Calculated Fermi velocity and volume per atom for crystals that contain platinum

The table below lists Fermi velocity and volume per atom for 16 crystals that contain platinum, all calculated with LDA in SIESTA.

```
crystal,structure,mean Fermi velocity (×10⁵ m/s),volume per atom (Å³)
PtTe2,CdI2 type,6.09,24.114
PtSn2,fluorite,9.36,22.254
PtW2,fluorite,4.74,17.873
LiIn2Pt,Heusler,10.94,16.973
Ag3Pt,Pmmm,7.95,15.689
PtW,Pmma,4.02,14.807
PtIr,R-3m,5.07,14.204
PtIr3,P-6m2,4.33,14.193
FePt3,Cu3Au type,3.08,14.008
CoPtW2,Pmm2,4.54,13.736
AlNiAgPt,Pmmm,3.99,13.485
CoPdPtW,Pmmm,2.43,13.434
Li2AlPt,F-43m,8.78,13.111
CoNiPt2,P3m1,3.16,12.790
NiPt,R-3m,3.33,12.672
Fe2NiPt,P2/m,3.12,11.807
```

- Roughly speaking, volume per atom follows Fermi velocity: a higher Fermi velocity mostly goes with a larger volume per atom.
- Not every pair follows it. For Li2AlPt the Fermi velocity is 8.78 ×10⁵ m/s and for PtW it is 4.02 ×10⁵ m/s, but the volume per atom of Li2AlPt (13.111 Å³) is smaller than that of PtW (14.807 Å³).
- Splitting the table: the 4 crystals that contain nickel average 3.40 ×10⁵ m/s in Fermi velocity, the rest 5.94 ×10⁵ m/s.
- Of all crystals in the table, LiIn2Pt has the highest Fermi velocity (10.94 ×10⁵ m/s) and CoPdPtW the lowest Fermi velocity (2.43 ×10⁵ m/s).